Surface energy, electron affinity, minimum direct gap and ionisation energy of films that contain indium

This section reports calculated surface energy, electron affinity, minimum direct gap and ionisation energy for 17 films that contain indium. All values come from r2SCAN calculations carried out in GPAW.

| crystal | crystal structure | film | surface energy (J/m²) | electron affinity (eV) | minimum direct gap (eV) | ionisation energy (eV) |
|---|---|---|---|---|---|---|
| InAlN2(010) | Pna2_1 | 10.0 Å | 1.95 | 4.02 | 1.64 | 5.7 |
| NbInO4(001) | P2/c | 7.7 Å | 1.41 | 3.78 | 3.14 | 6.9 |
| In2O3(100) | C2/m | 17.4 Å | 0.98 | 5.26 | 1.28 | 6.5 |
| AlInAsP(100) | Pmn2_1 | 10.2 Å | 0.78 | 4.16 | 1.43 | 5.6 |
| AlIn2P3(010) | Cc | 10.5 Å | 0.72 | 3.69 | 1.86 | 5.5 |
| InP(11-20) | wurtzite | 8.4 Å | 0.64 | 3.77 | 1.85 | 5.6 |
| AlInSbP(11-20) | R3m | 8.5 Å | 0.63 | 3.92 | 1.47 | 5.3 |
| In3As2P(100) | Imm2 | 8.5 Å | 0.61 | 3.94 | 1.30 | 5.2 |
| In4AsP3(010) | Cm | 10.5 Å | 0.60 | 3.94 | 1.51 | 5.4 |
| In3SbAsP(100) | Imm2 | 6.5 Å | 0.58 | 4.46 | 0.89 | 4.9 |
| AlGaInAs3(10-10) | P6_3mc | 10.6 Å | 0.58 | 3.92 | 1.17 | 5.1 |
| Al2InSb3(100) | I-4m2 | 8.9 Å | 0.56 | 3.98 | 1.30 | 5.0 |
| GaIn2SbAs2(010) | Cm | 6.4 Å | 0.56 | 4.45 | 0.98 | 5.0 |
| ZnIn2Se4(101) | I-42m | 15.3 Å | 0.51 | 4.75 | 1.31 | 6.1 |
| InAgSe2(110) | I-42d | 10.7 Å | 0.34 | 4.57 | 1.30 | 5.9 |
| InI(100) | Cmcm | 4.7 Å | 0.12 | 3.23 | 2.37 | 5.6 |
| MgInBr3(001) | Pnma | 15.1 Å | 0.07 | 3.62 | 2.58 | 5.9 |

On balance, a larger minimum direct gap goes with a smaller electron affinity in this set. An exception is AlInAsP(100) compared with AlGaInAs3(10-10): although the minimum direct gap of AlInAsP(100) is larger (1.43 eV against 1.17 eV), its electron affinity is larger (4.16 eV against 3.92 eV).

A near match in minimum direct gap, 1.28 eV for In2O3(100) and 1.30 eV for Al2InSb3(100), does not carry over to the electron affinity, which is 5.26 eV and 3.98 eV respectively. At 5.26 eV, the electron affinity of In2O3(100) exceeds that of every other entry, and at 3.23 eV, the electron affinity of InI(100) is below all the rest.